The table lists the electron affinity and minimum direct gap of 16 sheets that contain iodine, calculated with HSE06@PBE in GPAW 26.7.0. Before the property calculations, each structure was relaxed with PBE+D3(BJ).

```
crystal                           form  electron affinity (eV)  minimum direct gap (eV)
CdGeI4                        3 layers                     3.6                    3.073
SnPbI4                        3 layers                     3.6                    2.647
Li4I2O                        3 layers                     1.3                    5.665
CaPb3I8                   single layer                     3.3                    3.869
BiSbS2I2                  single layer                     4.2                    2.568
LiIO4                         4 layers                     6.0                    3.753
CdI2       parallel, I over a deeper I                     3.6                    3.405
InAgI4                        2 layers                     4.8                    1.631
LaIO                      single layer                     1.8                    5.365
NbI2O                         2 layers                     3.9                    1.748
PbI2                          3 layers                     3.6                    2.964
BiSbI6                    single layer                     3.7                    3.083
BiI3                          3 layers                     3.7                    3.076
YIO                       single layer                     2.2                    5.092
BiIO                          3 layers                     4.5                    2.673
LiInI2Br2                     2 layers                     4.9                    2.522
```

- Li4I2O has the largest minimum direct gap (5.665 eV) and InAgI4 the smallest minimum direct gap (1.631 eV).
- Across the table, a larger minimum direct gap generally occurs with a smaller electron affinity.
- LiIO4 runs against this trend: its minimum direct gap is larger than that of SnPbI4 (3.753 eV against 2.647 eV), yet its electron affinity is larger (6.0 eV against 3.6 eV).
- Grouping the crystals by whether they contain oxygen gives a mean minimum direct gap of 4.049 eV for the 6 that do and 2.884 eV for the others.